Films that contain tin: electron affinity, minimum direct gap and ionisation energy

We calculate the electron affinity, minimum direct gap and ionisation energy of 11 films that contain tin with PBE, using PySCF 2.15.1, and collect the values in the table below. For the structures, we rely on a prior relaxation with PBEsol.

| crystal | crystal structure | film | electron affinity (eV) | minimum direct gap (eV) | ionisation energy (eV) |
|---|---|---|---|---|---|
| Cs2SnI6(111) | Fm-3m | 13.3 Å | 5.412 | 0.2 | 5.62 |
| SnGeSiC(11-20) | R3m | 3.7 Å | 4.211 | 1.0 | 5.03 |
| GeSnPCl(11-20) | R3m | 7.8 Å | 4.107 | 0.6 | 4.56 |
| SnPbTeSe(11-20) | R3m | 6.6 Å | 4.045 | 0.6 | 4.39 |
| Ge2SnTe3(010) | Cm | 8.5 Å | 4.028 | 0.6 | 4.56 |
| TiNiSn(110) | half-Heusler | 4.1 Å | 3.959 | 0.4 | 4.15 |
| Sn2TeS(11-20) | R-3m | 8.5 Å | 3.826 | 0.7 | 4.49 |
| GeSnTeSe(11-20) | R3m | 4.2 Å | 3.825 | 0.9 | 4.67 |
| Sn2TeSe(11-20) | R-3m | 4.3 Å | 3.698 | 1.2 | 4.77 |
| SnPbSe2(11-20) | R-3m | 4.3 Å | 3.378 | 1.4 | 4.60 |
| SnPbTeS(11-20) | R3m | 4.3 Å | 3.342 | 1.3 | 4.50 |

Cs2SnI6(111) has the highest ionisation energy in the table, 5.62 eV, and TiNiSn(110) has the lowest, 4.15 eV. Across the table, the electron affinity gives no clear indication of the ionisation energy.